Computed formation energy and mean nearest-neighbour distance for crystals that contain tantalum

For 15 crystals that contain tantalum, the table gives the formation energy and mean nearest-neighbour distance as calculated with LDA in VASP 6.6.1. The mean atomic mass is not computed but derived from the chemical formula.

| crystal | mean atomic mass (u) | formation energy (eV/atom) | mean nearest-neighbour distance (Å) |
|---|---|---|---|
| TaSi3C4 (P3m1) | 39.16 | -0.05 | 1.9091 |
| Rb2TaNbO6 (P4/mmm) | 54.08 | -2.94 | 2.1631 |
| Ti3TaSi4 (Pmmm) | 54.61 | -0.54 | 2.5700 |
| Li2TaBiN4 (C2/m) | 57.48 | -0.45 | 2.1356 |
| TaMo2N3 (P-6m2) | 69.15 | -0.99 | 2.1702 |
| HfTaNbC3 (P3m1) | 81.40 | -0.81 | 2.2259 |
| ZrTa2C3 (I4/mmm) | 81.53 | -0.76 | 2.2175 |
| TaNbMo2C2 (P3m1) | 81.63 | -0.39 | 2.1197 |
| TaVN (P3m1) | 81.97 | -1.11 | 2.0382 |
| Ta2MoC3 (C2/m) | 82.31 | -0.42 | 2.1830 |
| Ta3Nb3C4 (P3m1) | 86.96 | -0.40 | 2.1508 |
| ZrTaSiGe (Pmm2) | 93.22 | -0.42 | 2.6303 |
| TaWC2 (R-3m) | 97.20 | -0.24 | 2.1824 |
| TaCrWC (P-6m2) | 107.20 | 0.07 | 2.2599 |
| Ta2N (R-3m) | 125.30 | -1.00 | 2.1630 |

Among these crystals, TaCrWC has the highest formation energy, at 0.07 eV/atom, and Rb2TaNbO6 the lowest formation energy, at -2.94 eV/atom. No clear relation between formation energy and mean atomic mass appears in these data. For the 8 crystals that contain carbon, the mean formation energy is -0.38 eV/atom, compared with -1.06 eV/atom for the rest.